The 6 crystals that contain rubidium in the following table are characterised by their formation energy and volume per atom, each value being the result of a calculation with PBEsol in VASP 6.6.1.

| crystal | formation energy (eV/atom) | volume per atom (Å³) |
|---|---|---|
| RbLiBi2O6 (R3) | −1.15 | 14.17 |
| CsRbOs4O12 (I-4m2) | −1.27 | 14.52 |
| RbMnH3 (cubic perovskite) | 0.07 | 12.64 |
| CsRbSn2Cl6 (P4/mmm) | −1.46 | 33.22 |
| RbTlCl3 (Fm-3m) | −1.30 | 33.16 |
| RbKPt2O3 (R-3m) | −0.30 | 30.50 |

The highest formation energy in the table belongs to RbMnH3 and the lowest to CsRbSn2Cl6, the two values being 0.07 eV/atom and −1.46 eV/atom. A tendency can be seen between the two properties, in that a larger volume per atom usually comes with a lower formation energy. The tendency does not hold everywhere. Compared with RbLiBi2O6, RbKPt2O3 has the larger volume per atom (30.50 Å³ against 14.17 Å³) but a formation energy that is higher, −0.30 eV/atom against −1.15 eV/atom.